**Computed values of minimum optical phonon frequency and bulk modulus, crystals that contain copper**

This table holds the calculated minimum optical phonon frequency and bulk modulus of 13 crystals that contain copper. The calculations were done in SevenNet 0.13.0 at the SevenNet-0 level. The column with the mean atomic mass needs no calculation, since the formula alone determines it.

| crystal | min. optical phonon at Γ (cm⁻¹) | bulk modulus (GPa) | mean atomic mass (u) |
|---|---|---|---|
| Mg3CdCu4O8 (Amm2) | 59.9 | 92 | 35.47 |
| NiCu2Pt (C2/m) | 96.2 | 194 | 95.22 |
| TiCo3Cu4 (P3m1) | 27.5 | 124 | 59.86 |
| Ni2CuPt12 (I4/m) | 58.0 | 215 | 168.13 |
| AlCu4Si (P-6m2) | -41.3 | 130 | 51.54 |
| ScIn2Cu3O6 (C2/m) | 49.8 | 129 | 46.77 |
| Cu5HgSbO6 (P-31c) | 38.1 | 126 | 56.62 |
| Fe2Co5Cu3 (P3m1) | 27.3 | 116 | 59.70 |
| CuRh2Mo2 (I4mm) | 67.1 | 214 | 92.25 |
| Co3Cu4Pt (P3m1) | 28.9 | 161 | 78.26 |
| LaMnCuIr2As12 (P-1) | 38.2 | 109 | 90.64 |
| Cu5Pt (C2/m) | 69.6 | 152 | 85.47 |
| Rb2Cu3S4 (Fmmm) | 51.2 | 23 | 54.42 |

Ni2CuPt12 has the highest bulk modulus of all entries (215 GPa), while Rb2Cu3S4 has the lowest (23 GPa). On the whole, a higher mean atomic mass tends to come with a higher bulk modulus. An exception: LaMnCuIr2As12 has a mean atomic mass of 90.64 u and AlCu4Si one of 51.54 u, so the mean atomic mass of LaMnCuIr2As12 is higher. Even so, the bulk modulus of LaMnCuIr2As12 (109 GPa) is lower than that of AlCu4Si (130 GPa).

When a phonon frequency appears with a minus sign, read it as an imaginary frequency. The structure is then not stable in this form. Whether all of these crystals can be made is not something these calculations answer. A few of them are known only on paper.